### Calculated lattice parameter a, density of states near the Fermi level and formation energy of crystals of space group F-43m

For 17 crystals of space group F-43m, the lattice parameter a, density of states near the Fermi level and formation energy were calculated with LDA using SIESTA, and the results are given below.

| crystal | a (Å) | DOS within 0.2 eV of the Fermi level (states/eV per atom) | formation energy (eV/atom) |
|---|---|---|---|
| AlNiAg2 | 6.094 | 0.401 | -0.0750 |
| LiInAuSn | 6.762 | 0.433 | -0.2314 |
| Ni2CuAg | 5.730 | 1.304 | 0.2609 |
| InCoCuAu | 6.109 | 0.696 | 0.0867 |
| HfInIrRu | 6.358 | 0.118 | -0.6126 |
| LiZnAuSn | 6.412 | 0.218 | -0.2626 |
| AlNiCu2 | 5.642 | 0.377 | -0.2828 |
| InCoCuPd | 6.008 | 1.131 | 0.0394 |
| Ni2CuSn | 5.836 | 0.522 | -0.0289 |
| LiCdPtSn | 6.458 | 0.245 | -0.5019 |
| Na2InPb | 7.423 | 0.588 | -0.1652 |
| Mg2GaPt | 6.305 | 0.253 | -0.5088 |
| AlNiRu2 | 5.869 | 1.184 | -0.0719 |
| LiAlPtSn | 6.325 | 0.243 | -0.5463 |
| CuAgPtSn | 6.299 | 0.317 | -0.1156 |
| CuAgPdSn | 6.278 | 0.308 | -0.1452 |
| Mn2CoSb | 5.864 | 0.780 | 0.1709 |

- The density of states near the Fermi level ranges from 0.118 states/eV per atom for HfInIrRu to 1.304 states/eV per atom for Ni2CuAg.
- As a tendency, the density of states near the Fermi level grows with the formation energy across these crystals.
- Compare AlNiAg2 and Na2InPb: the formation energy is -0.0750 eV/atom for AlNiAg2 and -0.1652 eV/atom for Na2InPb, yet the density of states near the Fermi level of AlNiAg2, 0.401 states/eV per atom, is lower than that of Na2InPb, 0.588 states/eV per atom.
- The mean density of states near the Fermi level is 0.869 states/eV per atom among the 3 crystals that contain cobalt and 0.465 states/eV per atom among the others.